We run GPAW 26.7.0 with PBEsol on 16 single layers and report their calculated ionisation energy and minimum direct gap in the table.

```
crystal      ionisation energy (eV)  minimum direct gap (eV)
SnPHO3                        5.855                      4.1
TiS3                          5.403                      0.2
Mg2SnBr6                      6.248                      3.2
Cs2S                          2.292                      1.8
CaCdCl4                       7.996                      4.2
Hf4SnSe10                     5.613                      0.6
SnPHSe3                       5.052                      1.6
KF                            5.990                      5.2
MgHgBr4                       6.897                      2.2
Bi                            4.145                      0.6
Mo3Se2S4                      5.722                      1.7
InClO                         7.669                      3.0
Sc2PbTe4                      5.354                      1.2
BePS3                         6.024                      2.0
Zr2Hf2Se5S3                   5.704                      0.5
BaSb2Te4                      5.347                      1.2
```

The table places KF at the top in minimum direct gap, with 5.2 eV, and TiS3 at the bottom, with 0.2 eV. Where the ionisation energy is higher, the minimum direct gap is usually larger too.

Zr2Hf2Se5S3 and Cs2S run against this tendency: Zr2Hf2Se5S3 has the higher ionisation energy of the two (5.704 eV against 2.292 eV), yet its minimum direct gap, 0.5 eV, is smaller than that of Cs2S, 1.8 eV. Averaged over the 4 crystals that contain selenium, the minimum direct gap comes to 1.1 eV, against 2.4 eV for the rest.